Computed phonon-limited hole mobility at 300 K and shear modulus for crystals that contain boron

This table lists the phonon-limited hole mobility at 300 K and shear modulus of 9 crystals that contain boron, calculated with PBEsol in Quantum ESPRESSO 7.5. For the mobility, the bands were fitted to HSE06 in VASP, and the electron–phonon couplings come from a GGA in Quantum ESPRESSO.

| crystal | hole mobility at 300 K (cm²/(V s)) | shear modulus (GPa) |
|---|---|---|
| Al2GaBN4 (I-42m) | 52 | 146.59 |
| AlGa2BN4 (P-42m) | 74 | 140.03 |
| LiBC (P6_3/mmc) | 107 | 136.02 |
| GaBPN (P3m1) | 207 | 119.20 |
| BSb (zinc blende) | 1858 | 86.53 |
| AlB2As3 (I-4m2) | 1549 | 75.59 |
| AlBP2 (R3m) | 275 | 72.19 |
| AlBAs2 (R3m) | 637 | 59.87 |
| AlBAs2 (P3m1) | 553 | 59.57 |

- Al2GaBN4 comes out on top for shear modulus with 146.59 GPa, while AlBAs2 (P3m1) sits at the bottom with 59.57 GPa.
- The shear modulus and the phonon-limited hole mobility at 300 K mostly move in opposite directions, so a higher shear modulus usually means a lower phonon-limited hole mobility at 300 K.
- BSb and AlBAs2 (P3m1) go against the trend. With 86.53 GPa against 59.57 GPa, BSb has the higher shear modulus, yet its phonon-limited hole mobility at 300 K of 1858 cm²/(V s) is higher than the 553 cm²/(V s) of AlBAs2 (P3m1).
- The mean shear modulus is 135.27 GPa across the 3 crystals that contain gallium, compared with 81.63 GPa across the others.